## Properties of crystals that contain oxygen: band gaps

Calculations with PBE in FLEUR supplied the band gaps shown below for 16 crystals that contain oxygen. The column of mean atomic mass is fixed by the formula of each crystal and is not a computed result.

| crystal | structure | mean atomic mass (u) | band gap (eV) |
|---|---|---|---|
| InCu3O2 | R-3m | 56 | 0.00 |
| SrCaSn2O6 | I-42m | 46 | 1.76 |
| TaAlO4 | I-4m2 | 45 | 2.37 |
| NaSr3BiO6 | R-3c | 54 | 1.83 |
| SiGeSn2O8 | Cmm2 | 39 | 1.19 |
| HfVO4 | Cmmm | 49 | 0.00 |
| YMn2O4 | R-3m | 38 | 0.00 |
| BaSrTi2O6 | Fm-3m | 42 | 1.79 |
| AlBiO3 | R-3c | 57 | 2.51 |
| Hf3TiO8 | C2/m | 59 | 2.50 |
| LaLuO3 | cubic perovskite | 72 | 1.54 |
| NdAlO3 | cubic perovskite | 44 | 0.00 |
| Sr2InAgO4 | P4/mmm | 58 | 1.17 |
| Mg3ZnO4 | C2/m | 25 | 3.08 |
| MgPbO2 | P4/nmm | 66 | 1.81 |
| ZrHf2TiO8 | I-42m | 52 | 3.34 |

Sorting the crystals by mean atomic mass leaves the band gap without any clear pattern. Band gaps from PBE tend to fall below the measured ones.